**Results for crystals that contain cadmium: densities**

Using VASP at the r2SCAN level, the densities were computed for 10 crystals that contain cadmium, and the table below reports them. The mean atomic mass is taken from the chemical formula and does not depend on the calculations.

| crystal | mean atomic mass (u) | density (g/cm³) |
|---|---|---|
| Mg7CdSi4 (P-43m) | 32.91 | 2.585 |
| K5Cd2As3 (I4/mmm) | 64.51 | 3.558 |
| CdCS3 (R-3c) | 44.12 | 3.626 |
| MgZnCd2Se4 (Imm2) | 78.80 | 4.916 |
| Cd4TeS3 (P-4m2) | 84.18 | 5.051 |
| MgCd (P4/mmm) | 68.36 | 5.429 |
| Cd2GeSnAs4 (I-42m) | 89.48 | 5.534 |
| ZnCd4Te5 (Imm2) | 115.30 | 5.662 |
| Cd8TeSe7 (C2/m) | 98.73 | 6.901 |
| Cd3Ni (Cu3Au type) | 98.98 | 9.330 |

The highest density in this set belongs to Cd3Ni (9.330 g/cm³), and the lowest density belongs to Mg7CdSi4 (2.585 g/cm³). Comparing the columns shows that a higher density mostly accompanies a higher mean atomic mass, even if the pattern has exceptions. The comparison between K5Cd2As3 and CdCS3 departs from this pattern, since K5Cd2As3 has the higher mean atomic mass, 64.51 u against 44.12 u, while its density is lower, 3.558 g/cm³ against 3.626 g/cm³.